For 7 single layers, the in-plane Young's modulus and mean nearest-neighbour distance were computed at the PET-OMat-S+D3(BJ) level with UPET 0.3.1. The values are given in the table.

```
crystal     in-plane Young's modulus (N/m)  mean nearest-neighbour distance (Å)
BP                                  129.17                                1.848
BAs                                 114.15                                1.951
Al2SeS                               74.42                                2.387
Ga6TeSe3S2                           67.30                                2.444
WSeS                                 89.68                                2.455
Y2S3                                 74.53                                2.670
InSbTe3                              48.68                                2.966
```

The extremes of the mean nearest-neighbour distance were 2.966 Å for InSbTe3 and 1.848 Å for BP. The data showed a general tendency for the mean nearest-neighbour distance to be smaller where the in-plane Young's modulus was higher. One deviation concerned WSeS and Al2SeS. Although WSeS had the higher in-plane Young's modulus, with 89.68 N/m against 74.42 N/m, its mean nearest-neighbour distance (2.455 Å) was larger than that of Al2SeS (2.387 Å). Y2S3 and Ga6TeSe3S2 formed a further exception: the in-plane Young's modulus of Y2S3 was higher (74.53 N/m against 67.30 N/m), whereas its mean nearest-neighbour distance was larger (2.670 Å against 2.444 Å).